Table of bulk modulus and lattice parameter a for crystals of space group P-4m2 that contain sulfur

In this exercise we look at 11 crystals of space group P-4m2 that contain sulfur. Their bulk modulus and lattice parameter a were calculated with PET-OMAD-S, using UPET, and are listed in the table.

| crystal | bulk modulus (GPa) | a (Å) |
|---|---|---|
| Pt2PbTeS2 | 51.5 | 3.54 |
| Li2CuS2 | 40.2 | 3.77 |
| MgZnS2 | 65.0 | 3.88 |
| CdZnS2 | 67.4 | 3.93 |
| Zn4Se3S | 65.2 | 3.94 |
| ZnCd3S4 | 63.8 | 4.02 |
| Zn2TeS | 59.7 | 4.05 |
| Zn6Te3SeS2 | 58.0 | 4.08 |
| Zn6Te4SeS | 54.6 | 4.16 |
| Hg4Se3S | 51.8 | 4.29 |
| In3CuSb2S2 | 52.8 | 4.35 |

Looking at the bulk modulus column, the highest value belongs to CdZnS2 (67.4 GPa) and the lowest to Li2CuS2 (40.2 GPa). In this table, no clear link between the lattice parameter a and the bulk modulus can be seen. Splitting the table, the 7 crystals that contain zinc give a mean bulk modulus of 62.0 GPa and the remaining ones 49.1 GPa.